This brief covers 11 crystals that contain silicon. Their Debye temperature and effective hole mass were calculated with r2SCAN, run in VASP 6.6.1.

```
crystal       structure  elastic Debye temperature (K)  hole mass (mₑ)
CdSiSbAs     I2_12_12_1                            262           0.108
Cd2SiGeAs4          I-4                            285           0.103
SiSn        zinc blende                            333           0.110
Cd2SiGeP4           I-4                            368           0.270
Si3Sn             P-4m2                            438           0.168
SiO2              I-42d                            504           3.231
SiGeSn2O8         I-4m2                            584           2.714
Si3P4             P-43m                            602           0.314
InSiCN             P3m1                            617           0.540
Si13Ge               R3                            625           0.214
Si2CO6               C2                            730           2.784
```

Where the effective hole mass is larger, the Debye temperature is mostly higher too. For SiO2 and Si13Ge the order is different: SiO2 has the larger effective hole mass (3.231 mₑ versus 0.214 mₑ), while its Debye temperature (504 K) is lower than that of Si13Ge (625 K).

Splitting the table, the 3 crystals that contain oxygen give a mean effective hole mass of 2.910 mₑ, and the rest give 0.228 mₑ. The largest effective hole mass belongs to SiO2 and the smallest effective hole mass to Cd2SiGeAs4.